# Calculated maximum gap near the Fermi level and defect formation energy of point defects in crystals that contain tantalum

Listed below are the calculated maximum gap near the Fermi level and defect formation energy of 12 point defects in crystals that contain tantalum. The calculations were done with PBEsol in VASP.

| crystal | crystal structure | defect | max. gap near the Fermi level (eV) | defect formation energy (eV) |
|---|---|---|---|---|
| Ba4Ta2O9 | P6_3/m | Ba vacancy (site 3 of 3), cell of 29 atoms | 4.23 | 8.544 |
| Y2TaNbO8 | C2 | Y vacancy (site 1 of 2), cell of 23 atoms | 3.45 | 14.984 |
| TaInO4 | P2/c | In-on-Ta antisite, cell of 24 atoms | 3.42 | 9.242 |
| TaAlO4 | P2/c | Ta-on-Al antisite, cell of 24 atoms | 3.17 | 3.207 |
| NaLiTaNbO6 | R3 | O vacancy (3-fold site), cell of 39 atoms | 2.80 | 6.250 |
| Ta3SbO10 | Pm | O vacancy (site 8 of 10), cell of 27 atoms | 2.30 | 1.956 |
| LiTa2AgO6 | R3 | Ag-on-Li antisite, cell of 40 atoms | 1.88 | 3.723 |
| TaNbO5 | Pm | Li interstitial, cell of 29 atoms | 1.86 | -1.854 |
| K2TaNbO6 | Pmm2 | O vacancy (site 4 of 5), cell of 29 atoms | 1.80 | 5.448 |
| Ta2O5 | Cmmm | Au interstitial, cell of 29 atoms | 1.75 | 3.396 |
| TaNbAg2O6 | R-3 | Nb-on-Ta antisite, cell of 40 atoms | 1.27 | 0.601 |
| TaRuSb | half-Heusler | Sb-on-Ta antisite, cell of 24 atoms | 0.29 | 1.281 |

- At the two ends of the range in defect formation energy are the Y vacancy in Y2TaNbO8, with 14.984 eV, and the Li interstitial in TaNbO5, with -1.854 eV.
- In most cases, a larger maximum gap near the Fermi level goes together with a higher defect formation energy.
- A comparison of the Ta-on-Al antisite in TaAlO4 with the O vacancy in K2TaNbO6 runs against this tendency: the Ta-on-Al antisite in TaAlO4 has a larger maximum gap near the Fermi level (3.17 eV against 1.80 eV), and yet its defect formation energy, 3.207 eV, is lower than the 5.448 eV of the O vacancy in K2TaNbO6.

The energies listed are for neutral defects, where atoms are exchanged with the pure elements.